We compute the Debye temperature, Young's modulus and mean nearest-neighbour distance of 11 crystals of three elements with PET-OMat-S, using UPET 0.3.1, and collect the results in the table. Unlike the other columns, the mean atomic mass depends only on the formula.

```
crystal           elastic Debye temperature (K)  Young's modulus (GPa)  mean atomic mass (u)  mean nearest-neighbour distance (Å)
LiBeP (P4/nmm)                              667                 108.79                  15.6                               2.3406
Sc3AlN4 (P-43m)                             565                 144.53                  27.2                               2.0140
ZrTa4C5 (C2/m)                              560                 458.34                  87.5                               2.2370
Ti2VFe3 (P-3m1)                             467                 194.57                  52.4                               2.5053
Ge3Sn3N8 (R3)                               426                 147.06                  49.0                               1.9070
Ni2SeS (R3m)                                375                 127.97                  57.1                               2.2907
AgIrW2 (Pmm2)                               321                 272.22                 166.9                               2.7861
LaNiCu4 (Cmmm)                              288                  99.61                  75.3                               2.5750
LaPdPt4 (Cmmm)                              264                 175.83                 170.9                               2.7793
YGaAu (P6_3/mmc)                            253                 106.25                 118.5                               2.8004
Na3SbSe4 (I-43m)                             96                   7.99                  63.3                               2.7414
```

At 667 K, the Debye temperature of LiBeP exceeds that of every other crystal here, and at 96 K, the Debye temperature of Na3SbSe4 falls below all the rest. A higher Debye temperature tends to go with a smaller mean nearest-neighbour distance in this set. One exception involves LiBeP and Ge3Sn3N8. The Debye temperature of LiBeP is higher (667 K against 426 K), but its mean nearest-neighbour distance is larger (2.3406 Å against 1.9070 Å).